**Density of states near the Fermi level, mean nearest-neighbour distance and net spin moment per atom in a set of crystals of space group P4/mmm**

Here I have collected density of states near the Fermi level, mean nearest-neighbour distance and net spin moment per atom for 13 crystals of space group P4/mmm. All values were calculated with PBEsol, using Quantum ESPRESSO.

```
crystal,DOS within 0.2 eV of the Fermi level (states/eV per atom),mean nearest-neighbour distance (Å),net moment per atom (μB)
AlNi6Au,1.15,2.4906,0.24
MnFe3,1.02,2.4077,1.81
Ca2TiVO6,0.25,2.0487,0.05
Mn3NiP,0.90,2.2430,1.85
La2ZrCoO6,0.18,2.0829,0.04
MgCoPb2O4,0.42,2.0595,0.07
Sr2ZrVO6,0.28,2.1032,0.10
MnFePd6,0.72,2.7022,1.09
BaFe2PbO6,0.23,2.0825,0.72
La2VCuO6,0.35,2.0413,0.08
Mn3NiO,1.19,2.0320,1.51
Fe3Co2Pt,0.69,2.4560,2.00
Sr2VCrO6,0.43,2.0465,0.18
```

Mn3NiO has the highest density of states near the Fermi level here, at 1.19 states/eV per atom, and La2ZrCoO6 the lowest, at 0.18 states/eV per atom. Crystals with a larger net spin moment per atom tend to have a higher density of states near the Fermi level as well, though not in every case.

Compare BaFe2PbO6 and MgCoPb2O4: net spin moment per atom 0.72 μB and 0.07 μB, density of states near the Fermi level 0.23 states/eV per atom and 0.42 states/eV per atom. Here the crystal with the larger net spin moment per atom has the lower density of states near the Fermi level, against the trend. The same kind of departure appears for Fe3Co2Pt and AlNi6Au. Here Fe3Co2Pt reaches a larger net spin moment per atom, 2.00 μB as opposed to 0.24 μB, and still its density of states near the Fermi level is lower, at 0.69 states/eV per atom compared with 1.15 states/eV per atom for AlNi6Au. The mean density of states near the Fermi level is 1.08 states/eV per atom for the 3 crystals that contain nickel and 0.46 states/eV per atom for the rest.